The table lists the distance to the site's neighbours and change in volume per atom of 14 point defects in crystals that contain nitrogen. All values were calculated with r2SCAN in the unnamed code.

| crystal | crystal structure | defect | mean distance to neighbours (Å) | change in volume (%) |
|---|---|---|---|---|
| Sc3InN2 | P6_3/mmc | 25% P | 2.516 | 8.5 |
| Li4HN | I4_1/a | Si-doped, cell of 60 atoms | 2.440 | 5.8 |
| BaHfN2 | P4/nmm | Si-doped, cell of 32 atoms | 2.539 | 4.3 |
| Ga2PN | P3m1 | Te-doped, cell of 36 atoms | 2.543 | 3.1 |
| GeN2 | Pa-3 | F-doped, cell of 24 atoms | 2.024 | 1.9 |
| Sc4In3N7 | C2/m | 8.33% Pb | 2.409 | 1.1 |
| Al2GaInN4 | P-42m | Ge-doped, +1% biaxial strain in the (001) plane, cell of 32 atoms | 1.915 | 0.5 |
| Nb2Cr2CN | P4mm | O-doped, cell of 24 atoms | 2.217 | 0.2 |
| TaNb2N3 | P-6m2 | 3.7% O | 2.251 | 0.0 |
| YNbN2 | P6_3/mmc | Ta-doped, cell of 32 atoms | 2.234 | -0.1 |
| ZrVN2 | P-3m1 | Ta-doped, −4.5% biaxial strain in the (0001) plane, cell of 36 atoms | 2.256 | -0.3 |
| GaN | wurtzite | Al-doped, cell of 48 atoms | 1.896 | -0.4 |
| ZrHfN | Pmn2_1 | Nb-doped, cell of 24 atoms | 2.226 | -1.2 |
| Al5In3N8 | Pm | Ge-doped, cell of 32 atoms | 1.914 | -1.4 |

There is a trend in the table. Crystals with a larger distance to the site's neighbours tend to have a larger change in volume per atom. Ta-doped ZrVN2 and F-doped GeN2 go against this trend. The distance to the site's neighbours of Ta-doped ZrVN2 is larger (2.256 Å against 2.024 Å). But its change in volume per atom is smaller (-0.3 % against 1.9 %). A similar distance to the site's neighbours does not mean a similar change in volume per atom. Sc3InN2 with 25% P and Si-doped BaHfN2 have 2.516 Å and 2.539 Å for distance to the site's neighbours. For change in volume per atom they have 8.5 % and 4.3 %. Sc3InN2 with 25% P has the largest change in volume per atom in the table, at 8.5 %. Ge-doped Al5In3N8 has the smallest change in volume per atom, at -1.4 %.